The shear modulus, mean nearest-neighbour distance and elastic constant C44 of crystals of space group R-3m

The following table gives the shear modulus, mean nearest-neighbour distance and elastic constant C44 of 15 crystals of space group R-3m. Every value in it was calculated with MACE-MPA-0 in MACE.

```
crystal	shear modulus (GPa)	mean nearest-neighbour distance (Å)	C44 (GPa)
ZnPbTe2	10	3.0070	18.3
Ge2SeS	33	2.7597	52.4
Zn12WMo	62	2.7167	55.5
Ni4CuAuSn2	27	2.5655	27.7
ZnNiSe2	32	2.5534	32.0
CsPt2S3	16	2.5533	8.5
Cr7Mo6	70	2.5183	63.2
Ni3Pd	86	2.5050	79.5
CoNiCu2	74	2.5018	59.6
Co3Pd	95	2.4953	85.0
Y4AlN5	86	2.3640	95.8
TiTaB2	136	2.2732	180.5
ZrHfO4	93	2.2014	166.9
Mg3ZnO4	91	2.1280	74.2
B6Sb	86	1.8372	77.8
```

If I compare two crystals from the table, the one with the larger mean nearest-neighbour distance more often than not has the lower shear modulus. Compare Co3Pd and B6Sb. The mean nearest-neighbour distance is 2.4953 Å for Co3Pd and 1.8372 Å for B6Sb, the shear modulus 95 GPa and 86 GPa. Here the crystal with the larger mean nearest-neighbour distance has the higher shear modulus, contrary to the trend. Another exception I want to point out is Ge2SeS against CsPt2S3: Ge2SeS has the larger mean nearest-neighbour distance (2.7597 Å versus 2.5533 Å), but its shear modulus of 33 GPa is higher than the 16 GPa of CsPt2S3.